For 6 crystals that contain arsenic, this entry gives minimum direct gaps as obtained from r2SCAN+D3(BJ) calculations in GPAW. The geometries used here come from an earlier relaxation with PBE. The mean atomic mass is not a calculated result. It follows from the chemical formula.

| crystal | structure | minimum direct gap (eV) | mean atomic mass (u) |
|---|---|---|---|
| NaAsF4 | R-3m | 4.201 | 28.98 |
| LiBeAs | P4/nmm | 1.747 | 30.29 |
| AlInAsP | Pmm2 | 1.374 | 61.92 |
| AlGa2As3 | P6_3mc | 1.006 | 65.20 |
| Ga4In4As3P5 | Cm | 0.678 | 69.86 |
| AlInSbAs | Pmm2 | 0.420 | 84.62 |

Sorted by minimum direct gap, the crystals fall in exactly the reverse order of their mean atomic masses.